## Calculation results for films with (10-11) faces, work function, surface energy and mean nearest-neighbour distance

This table holds calculated work function, surface energy and mean nearest-neighbour distance for 20 films with (10-11) faces. The method was r2SCAN, run in the unnamed code.

```
crystal          crystal structure    film  work function (eV)  surface energy (J/m²)  mean nearest-neighbour distance (Å)
Ag6Au7(10-11)                 R-3m   9.3 Å                 4.6                  0.858                                 2.77
TiB2(10-11)                 P6/mmm  12.1 Å                 4.6                  3.247                                 1.93
GeSb2Te4(10-11)               R-3m   3.8 Å                 5.0                  0.339                                 2.90
Ta6Al7(10-11)                 R-3m   4.4 Å                 4.1                  2.224                                 2.59
HfB2(10-11)                 P6/mmm  10.6 Å                 4.3                  3.071                                 2.01
Cu3Ge(10-11)              P6_3/mmc  12.2 Å                 4.5                  1.331                                 2.49
MgB2(10-11)                 P6/mmm   6.3 Å                 3.7                  2.036                                 1.91
Ti2O(10-11)              CdI2 type  11.4 Å                 3.5                  1.821                                 2.09
LiAg3(10-11)              P6_3/mmc  10.1 Å                 3.5                  0.908                                 2.75
Ag3Au2(10-11)                 R-3m   9.9 Å                 4.5                  1.048                                 2.83
VB2(10-11)                  P6/mmm   7.8 Å                 4.6                  2.186                                 1.87
Zr3O2(10-11)                  R-3c  13.8 Å                 2.9                  1.776                                 2.21
ThCu2(10-11)                P6/mmm  10.1 Å                 3.1                  1.265                                 2.63
Ni(10-11)                     R-3m  10.5 Å                 4.8                  2.211                                 2.42
Ti(10-11)                   P6/mmm  15.9 Å                 4.0                  2.211                                 2.67
Ir3W(10-11)               P6_3/mmc   6.4 Å                 4.9                  3.429                                 2.61
Ti3Sn(10-11)              P6_3/mmc   6.9 Å                 3.5                  1.978                                 2.71
FeSn(10-11)                 P6/mmm  11.5 Å                 4.4                  1.313                                 2.61
AlB2(10-11)                 P6/mmm   6.1 Å                 4.5                  1.726                                 1.88
Pd4Mo(10-11)                  R-3m   9.5 Å                 4.7                  1.927                                 2.67
```

Here the surface energy does not follow the work function in any clear pattern. In work function, GeSb2Te4(10-11) leads the table with 5.0 eV. Zr3O2(10-11) comes last with 2.9 eV.